This section collects the gap between filled and empty levels, maximum shift of a host atom and defect formation energy of 14 point defects in crystals that contain molybdenum. Every value was obtained from PBE+D3(BJ) calculations carried out in VASP.

\begin{tabular}{lrrrrr}
\hline
crystal & crystal structure & defect & gap between filled and empty levels (eV) & max. shift of a host atom (Å) & defect formation energy (eV) \\
\hline
Mo2Se3S & P3m1 & Se-on-S antisite, cell of 24 atoms & 0.68 & 0.03 & 0.45 \\
MoSeS & P3m1 & Se vacancy (site 1 of 4), cell of 35 atoms & 0.21 & 0.04 & 2.83 \\
WMoTeSe3 & P3m1 & Te-on-Se antisite (site 3 of 3), cell of 24 atoms & 0.54 & 0.05 & 0.67 \\
WMo3Se4S4 & P3m1 & Mo vacancy (site 1 of 3), cell of 35 atoms & 0.00 & 0.18 & 5.81 \\
WMoTe2Se2 & P3m1 & Te-on-Se antisite (next to 3 Mo), cell of 24 atoms & 0.58 & 0.05 & 0.64 \\
WMoSe2S2 & P-6m2 & Se vacancy, −1.5\% biaxial strain in the (0001) plane, cell of 23 atoms & 0.38 & 0.07 & 2.60 \\
Mo2SeS3 & Pmn2\_1 & S-on-Se antisite, cell of 24 atoms & 0.79 & 0.02 & -0.51 \\
W2Mo2Se3S5 & P3m1 & W-on-Mo antisite (site 1 of 2), cell of 36 atoms & 0.43 & 0.00 & 0.16 \\
WMo3Se2S6 & Pmm2 & S vacancy (next to 1 Mo and 2 W), cell of 23 atoms & 0.27 & 0.05 & 3.55 \\
Mo4Se3S5 & Pm & H interstitial, cell of 25 atoms & 0.00 & 0.06 & 1.24 \\
WMoS4 & R3m & S vacancy (site 2 of 4), cell of 23 atoms & 0.11 & 0.04 & 3.31 \\
W4MoSe5S5 & Cm & Se-on-S antisite (site 4 of 5), cell of 30 atoms & 0.85 & 0.05 & 0.58 \\
W3MoSe6S2 & P3m1 & Se vacancy (site 3 of 6), cell of 35 atoms & 0.43 & 0.09 & 3.00 \\
Mo4Se7S & P3m1 & Se vacancy (site 6 of 7), cell of 35 atoms & 0.30 & 0.04 & 3.01 \\
\hline
\end{tabular}

Sorting the crystals by defect formation energy reveals a general tendency for the gap between filled and empty levels to be smaller where the defect formation energy is higher. A counterexample is provided by the Se vacancy in Mo4Se7S, whose defect formation energy of 3.01 eV is higher than the 1.24 eV of the H interstitial in Mo4Se3S5, while its gap between filled and empty levels of 0.30 eV is larger than that of the H interstitial in Mo4Se3S5, which is 0.00 eV.